Using VASP 6.6.1 with PW91, we computed densities of states near the Fermi level for 9 crystals that contain rhodium. The values follow. Prior to these runs, each structure was relaxed with PBEsol. The mean atomic mass is not a calculated result but follows from the formula.

```
crystal   structure  DOS within 0.2 eV of the Fermi level (states/eV per atom)  mean atomic mass (u)
RhRu           R-3m                                                       0.99                   102
CuAgRh         P3m1                                                       0.87                    91
Nb2GaRh        Pmmm                                                       0.61                    90
CoRh        WC type                                                       1.29                    81
Rh2Pb2O5     P4/mmm                                                       0.75                    78
Fe2CoRh      P4/mmm                                                       0.89                    68
RhWS2O2        Cmmm                                                       0.52                    64
RhMoS2O2       Cmmm                                                       0.54                    49
CrRhS2O2       Cmmm                                                       0.51                    42
```

Where the mean atomic mass is higher, the density of states near the Fermi level is usually higher too. One case against the tendency is Nb2GaRh versus Fe2CoRh: mean atomic mass 90 u against 68 u, but density of states near the Fermi level 0.61 states/eV per atom against 0.89 states/eV per atom, so the density of states near the Fermi level of Nb2GaRh is lower.

Likewise, CuAgRh has a higher mean atomic mass than CoRh (91 u versus 81 u) but a lower density of states near the Fermi level (0.87 states/eV per atom versus 1.29 states/eV per atom). The highest density of states near the Fermi level belongs to CoRh (1.29 states/eV per atom), the lowest to CrRhS2O2 (0.51 states/eV per atom). Mean density of states near the Fermi level: 0.52 states/eV per atom for the 3 crystals that contain sulfur, 0.90 states/eV per atom for the others.